### Computed band gaps of crystals that contain molybdenum

Listed below are the band gaps of 8 crystals that contain molybdenum. The values were calculated with ABINIT at the PBE level. The crystal structures were not relaxed in these calculations but taken from a prior relaxation with PBE+D3(BJ). The values of the mean atomic mass are derived from the composition alone and are not results of the calculations.

```
crystal    structure  mean atomic mass (u)  band gap (eV)
WMo3Se2S6       P3m1                 68.50            0.4
MoSeS          P-3m1                 68.99            0.6
TaW2MoS8        P3m1                 75.09            0.0
Mo2Se3S         P3m1                 76.81            0.7
NbW2MoSe8      P-6m2                 99.03            0.0
ReMoSe4        P-6m2                 99.67            0.0
MoTeSe         P-6m2                100.84            0.6
WMoTe2Se2      P-6m2                115.49            0.5
```

For the crystals considered here, mean atomic mass and band gap vary largely independently of each other. Similar mean atomic masses are obtained for ReMoSe4 and MoTeSe (99.67 u against 100.84 u), whereas their band gaps are clearly distinct (0.0 eV against 0.6 eV).